The table lists formation energy and minimum direct gap for 21 crystals of space group I4/mmm that contain oxygen, calculated with LDA in SIESTA. The mean atomic mass requires no calculation, only the formula.

| crystal | formation energy (eV/atom) | mean atomic mass (u) | minimum direct gap (eV) |
|---|---|---|---|
| Ba3Sc2O5F2 | -3.885 | 51.7 | 4.2 |
| Ca3Ga2Cl2O5 | -2.802 | 34.2 | 3.7 |
| Ba3Y2O5F2 | -3.773 | 59.0 | 3.6 |
| Sr3Ga2Cl2O5 | -2.847 | 46.1 | 2.7 |
| Ba3In2O5F2 | -2.932 | 63.3 | 2.7 |
| Y2SeO2 | -3.459 | 57.8 | 2.5 |
| Ba3Sn2O7 | -2.726 | 63.5 | 2.2 |
| Li2Nb2PbO7 | -2.712 | 43.2 | 2.1 |
| Li2MgNb2O7 | -2.811 | 28.0 | 2.0 |
| SrLi2Nb2O7 | -3.121 | 33.3 | 1.9 |
| Ba3SeO2 | -2.492 | 87.2 | 1.7 |
| Ba3SO2 | -2.635 | 79.3 | 1.7 |
| Ca4As2O | -1.997 | 46.6 | 1.3 |
| HfTi2O6 | -3.535 | 41.1 | 1.3 |
| Sr4As2O | -1.891 | 73.8 | 1.2 |
| Ag4WO4 | -0.873 | 75.5 | 1.0 |
| HfSn2O6 | -2.499 | 56.9 | 0.9 |
| Nb2O5 | -2.821 | 38.0 | 0.8 |
| Ba4As2O | -1.762 | 102.2 | 0.6 |
| Li4WO4 | -2.194 | 30.6 | 0.6 |
| Cu4WO4 | -1.006 | 55.8 | 0.3 |

Crystals with a higher formation energy mostly have a smaller minimum direct gap. Ca3Ga2Cl2O5 is an exception: its formation energy is higher than that of HfTi2O6 (-2.802 eV/atom against -3.535 eV/atom), yet its minimum direct gap is larger (3.7 eV against 1.3 eV). The mean minimum direct gap is 3.5 eV among the 3 crystals that contain fluorine and 1.6 eV among the others. At 4.2 eV, the minimum direct gap of Ba3Sc2O5F2 is the largest minimum direct gap in the table. At 0.3 eV, that of Cu4WO4 is the smallest minimum direct gap. The formation energy hardly separates Ca3Ga2Cl2O5 (-2.802 eV/atom) from Li2MgNb2O7 (-2.811 eV/atom), while the minimum direct gap does, at 3.7 eV and 2.0 eV.